Table of density, mean nearest-neighbour distance and formation energy for crystals that contain niobium

The table lists the density, mean nearest-neighbour distance and formation energy of 10 crystals that contain niobium. All values were calculated with SevenNet-0 in SevenNet 0.13.0. The calculations say nothing about whether each crystal can actually be made. Some of them exist only on paper.

```
crystal      structure  density (g/cm³)  mean nearest-neighbour distance (Å)  formation energy (eV/atom)
Nb3Mo2C2N3        Amm2             8.13                                 2.22                     -0.5151
Ti2NbAl5Co4         Pm             5.63                                 2.53                     -0.4277
TaNbAg2O6       P4/mmm             7.54                                 2.17                     -1.8891
NbS2F             Amm2             2.90                                 2.18                     -1.3110
TiNbMoN3          P3m1             7.49                                 2.14                     -0.9876
Nb6AlGa           Pm-3             7.71                                 2.68                     -0.1940
Sr2HfNbO6         I4/m             6.56                                 2.18                     -3.0684
Li2TaNbSe6          R3             5.57                                 2.52                     -0.7721
Rb3TaNb2O9          Cm             6.01                                 2.11                     -2.4669
NaNbO3            Cmcm             4.40                                 2.11                     -2.4415
```

Of all the crystals, Nb6AlGa has the highest formation energy. It is -0.1940 eV/atom. At the other end stands Sr2HfNbO6, with -3.0684 eV/atom. As a rule, the mean nearest-neighbour distance is larger in the crystals whose formation energy is higher. The rule is not strict.

The trend has exceptions. One is TiNbMoN3. Its formation energy is -0.9876 eV/atom, above the -3.0684 eV/atom of Sr2HfNbO6. But its mean nearest-neighbour distance, 2.14 Å, is smaller than the 2.18 Å of Sr2HfNbO6. Take the 4 crystals that contain oxygen. Their formation energy is -2.4665 eV/atom on average. The remaining crystals average -0.7013 eV/atom.